Computed density and volume per atom for a set of crystals that contain tin

The density and volume per atom given below for 9 crystals that contain tin were obtained from PET-OMat-S calculations performed with UPET. The mean atomic mass is fixed by the chemical formula and is therefore not a result of the calculations.

| crystal | density (g/cm³) | volume per atom (Å³) | mean atomic mass (u) |
|---|---|---|---|
| SnPb3Se4 (P4/mmm) | 7.4 | 29.50 | 132.02 |
| AuPd3Sn2 (P-3m1) | 11.7 | 17.85 | 125.61 |
| Ag5AuSn6 (P-3m1) | 8.3 | 24.19 | 120.71 |
| CdSnSbN (P3m1) | 5.9 | 25.65 | 91.72 |
| Ge5Sn (I-4m2) | 5.1 | 25.99 | 80.31 |
| Ca3Y3Sn2 (Pmmm) | 4.3 | 29.90 | 78.05 |
| SnGeSiC (P-4m2) | 5.2 | 18.61 | 57.86 |
| Si3SnS8 (C2) | 2.5 | 25.06 | 38.29 |
| Si3SnO8 (C2) | 2.8 | 16.25 | 27.58 |

- In most cases, a crystal whose density is higher also has a mean atomic mass that is higher.
- The trend does not hold for AuPd3Sn2 and SnPb3Se4. The density is higher for AuPd3Sn2 (11.7 g/cm³) than for SnPb3Se4 (7.4 g/cm³), but the mean atomic mass of AuPd3Sn2, 125.61 u, is lower than the 132.02 u of SnPb3Se4.
- That SnPb3Se4 is less dense than AuPd3Sn2 in spite of its heavier atoms is explained by the room these atoms occupy: the volume per atom of SnPb3Se4 is 29.50 Å³, against 17.85 Å³. With density defined as mean atomic mass over volume per atom, this is sufficient to reverse the order.
- AuPd3Sn2 shows the highest density of all entries, 11.7 g/cm³. At the other end of the range lies Si3SnS8, with 2.5 g/cm³.
- Averaged over the 3 crystals that contain silicon, the density is 3.5 g/cm³. For the other crystals the average is 7.1 g/cm³.